Below are mean nearest-neighbour distance and density of 12 crystals that contain niobium, calculated with PET-OMAD-S+D3(BJ) using UPET. The mean atomic mass is not a computed result, it follows from the formula.

| crystal | structure | mean nearest-neighbour distance (Å) | mean atomic mass (u) | density (g/cm³) |
|---|---|---|---|---|
| NbCl3O | P4_2/mnm | 2.1772 | 43.1 | 3.333 |
| YNbO4 | C2/m | 1.9614 | 41.0 | 4.555 |
| NaLiNb2O6 | R3 | 1.9497 | 31.2 | 4.671 |
| NaNbO3 | P4/mbm | 2.0687 | 32.8 | 4.684 |
| ScNbO4 | Pmn2_1 | 1.9652 | 33.6 | 5.040 |
| NbSbO4 | Pnna | 1.9395 | 46.4 | 5.825 |
| LaNbO4 | I4_1/a | 1.9678 | 49.3 | 5.883 |
| NaNbSe2 | P6_3/mmc | 2.6470 | 68.5 | 5.992 |
| Li2NbBiO6 | R-3 | 1.9458 | 41.2 | 6.244 |
| NbP | I4_1md | 2.4899 | 61.9 | 6.843 |
| NbAs | I4_1md | 2.5731 | 83.9 | 8.412 |
| TaNb2VN4 | Pmm2 | 2.1374 | 59.2 | 9.931 |

NaNbSe2 tops the table in mean nearest-neighbour distance with 2.6470 Å, while NbSbO4 sits at the bottom with 1.9395 Å. A larger mean nearest-neighbour distance usually goes with a higher mean atomic mass. An exception: NaNbO3 has a larger mean nearest-neighbour distance than NbSbO4 (2.0687 Å, 1.9395 Å), and still its mean atomic mass is lower (32.8 u, 46.4 u).